**Calculated volume per atom and elastic constant C12 for crystals of three elements**

We consider 11 crystals of three elements. Their volume per atom and elastic constant C12 were computed in UPET at the PET-OMat-S level and are listed below.

| crystal | volume per atom (Å³) | C12 (GPa) |
|---|---|---|
| NbCo4W (P-6m2) | 12.361 | 143 |
| MgSiO3 (R-3) | 9.071 | 137 |
| Al3Ni2Ru (P4/mmm) | 12.599 | 133 |
| SrCuO2 (P4/mmm) | 13.562 | 119 |
| TaCr4C5 (R-3m) | 9.102 | 118 |
| Hf4AlN3 (P6_3/mmc) | 13.759 | 111 |
| Cu2AgSb (F-43m) | 16.924 | 108 |
| Hf3SiN4 (Pm-3m) | 11.531 | 99 |
| TiTaC (P3m1) | 13.549 | 90 |
| VAlSb (P3_112) | 16.985 | 58 |
| Li2TlAg (Heusler) | 18.032 | 32 |

Crystals with a higher elastic constant C12 tend to have a smaller volume per atom. The rule is not strict. Compare SrCuO2 and Hf3SiN4. The elastic constant C12 of SrCuO2 is higher, at 119 GPa against 99 GPa. Yet its volume per atom is larger: 13.562 Å³ against 11.531 Å³. At the top of the range lies Li2TlAg, with a volume per atom of 18.032 Å³. At the bottom lies MgSiO3, with 9.071 Å³.